## Computed change in volume per atom and distance to the site's neighbours for point defects in crystals that contain copper

The table below lists the change in volume per atom and distance to the site's neighbours of 9 point defects in crystals that contain copper, all calculated with PBEsol in Quantum ESPRESSO 7.5.

| crystal | crystal structure | defect | change in volume (%) | mean distance to neighbours (Å) |
|---|---|---|---|---|
| CuO | zinc blende | 12.5% N | -0.9 | 1.83 |
| Ba2YCu3O6 | P4/mmm | 16.7% C | 3.1 | 1.86 |
| Ba2LaTaCu2O8 | P4/mmm | In-doped, cell of 28 atoms | 2.9 | 2.08 |
| Cu2O | Pn-3m | 6.25% Ge | 0.7 | 2.11 |
| Cu2ZnSnS4 | I-4 | Rh-doped, cell of 32 atoms | -0.3 | 2.27 |
| Cu5Pt | P-3m1 | 5% Fe | 0.3 | 2.56 |
| CuPd | CsCl type | Ag-doped, cell of 32 atoms | 1.4 | 2.65 |
| CuAu | P4/mmm | 6.25% Ag | 1.3 | 2.77 |
| Cu3Ag3Sn2 | Pmm2 | 25% In | -0.6 | 2.86 |

For change in volume per atom, Ba2YCu3O6 with 16.7% C sits at the upper end of the table with 3.1 % and CuO with 12.5% N at the lower end with -0.9 %. In this table, the change in volume per atom does not rise or fall in any consistent way with the distance to the site's neighbours. In-doped Ba2LaTaCu2O8 (2.08 Å) and Cu2O with 6.25% Ge (2.11 Å) are a near match in distance to the site's neighbours. In change in volume per atom, however, they stand well apart, at 2.9 % and 0.7 %.